This table gives calculated lattice parameter c and volume per atom of 6 crystals of space group Pna2_1 that contain arsenic. The calculations were done with PBE in VASP. Unlike the other values, the mean atomic mass comes directly from the formula.

\begin{tabular}{lrrr}
\hline
crystal & mean atomic mass (u) & c (Å) & volume per atom (Å³) \\
\hline
CdAs2 & 87.4 & 5.656 & 28.5 \\
MgSiAs2 & 50.6 & 6.668 & 24.2 \\
NiAsP4 & 42.9 & 6.789 & 17.1 \\
CrAsP4 & 41.8 & 6.874 & 16.3 \\
MnAsP4 & 42.3 & 7.034 & 15.9 \\
CuAsH2O4 & 25.6 & 7.094 & 12.9 \\
\hline
\end{tabular}

The largest lattice parameter c belongs to CuAsH2O4 with 7.094 Å, the smallest lattice parameter c to CdAs2 with 5.656 Å. Sorted by lattice parameter c, the crystals stand in exactly the reverse order of their sorting by volume per atom.